Computed minimum direct gaps for crystals that contain phosphorus

For this table we took 6 crystals that contain phosphorus and ran PBEsol calculations in CP2K 2026.2 to get their minimum direct gaps. The geometries came from an earlier relaxation with r2SCAN. The mean atomic mass was simply worked out from each formula and was not part of the calculated results.

```
crystal            mean atomic mass (u)  minimum direct gap (eV)
Al3InAsP3 (Cm)                       45                    1.689
Al3AsP2 (P-4m2)                      36                    1.406
RuP3 (P-1)                           48                    1.151
Sr3P4 (Fdd2)                         55                    0.980
HgP4 (P2_1/c)                        65                    0.587
ScPb2PO6 (P4/mmm)                    59                    0.479
```

We saw mean atomic mass run against minimum direct gap in the main, so that a larger minimum direct gap usually went with a lower mean atomic mass. One exception was Al3InAsP3 against Al3AsP2. Al3InAsP3 had the larger minimum direct gap (1.689 eV against 1.406 eV), yet its mean atomic mass was higher, 45 u against 36 u. Al3InAsP3 stood out with the largest minimum direct gap of the set, 1.689 eV, and ScPb2PO6 with the smallest minimum direct gap, 0.479 eV.